For 10 films with (100) faces that contain oxygen, ionisation energy, electron affinity and surface energy were computed at the PBEsol level using Quantum ESPRESSO 7.5 and are summarized in the table.

<table>
<tr><th>crystal</th><th>crystal structure</th><th>film</th><th>ionisation energy (eV)</th><th>electron affinity (eV)</th><th>surface energy (J/m²)</th></tr>
<tr><td>TiWO4(100)</td><td>Imm2</td><td>8.0 Å</td><td>3.527</td><td>3.32</td><td>0.6</td></tr>
<tr><td>YCrO3(100)</td><td>Pnma</td><td>8.3 Å</td><td>3.914</td><td>3.60</td><td>1.6</td></tr>
<tr><td>BaCaZr2O6(100)</td><td>Imm2</td><td>5.8 Å</td><td>4.975</td><td>1.50</td><td>1.0</td></tr>
<tr><td>Y2O3(100)</td><td>C2/m</td><td>4.5 Å</td><td>5.091</td><td>1.94</td><td>1.3</td></tr>
<tr><td>NaSbO3(100)</td><td>Pnma</td><td>5.5 Å</td><td>6.034</td><td>4.78</td><td>1.0</td></tr>
<tr><td>LiCuO2(100)</td><td>C2/m</td><td>5.0 Å</td><td>6.121</td><td>5.54</td><td>0.2</td></tr>
<tr><td>ScNbO4(100)</td><td>Pmn2_1</td><td>10.2 Å</td><td>6.927</td><td>4.42</td><td>1.0</td></tr>
<tr><td>TiSiO4(100)</td><td>Cmmm</td><td>6.2 Å</td><td>7.820</td><td>4.62</td><td>0.6</td></tr>
<tr><td>TiO2(100)</td><td>C2/m</td><td>5.8 Å</td><td>7.967</td><td>4.62</td><td>0.5</td></tr>
<tr><td>MgTaNbO6(100)</td><td>P-42_1m</td><td>4.7 Å</td><td>7.999</td><td>4.92</td><td>1.0</td></tr>
</table>

The electron affinity of LiCuO2(100), 5.54 eV, is the maximum of the set. The minimum, 1.50 eV, belongs to BaCaZr2O6(100). In most cases the electron affinity is larger where the ionisation energy is higher.

Compared with LiCuO2(100), TiO2(100) has a higher ionisation energy (7.967 eV against 6.121 eV), while its electron affinity is smaller (4.62 eV against 5.54 eV). BaCaZr2O6(100) and TiWO4(100) also depart from the trend. BaCaZr2O6(100) has the higher ionisation energy (4.975 eV against 3.527 eV), but its electron affinity is smaller than that of TiWO4(100) (1.50 eV against 3.32 eV).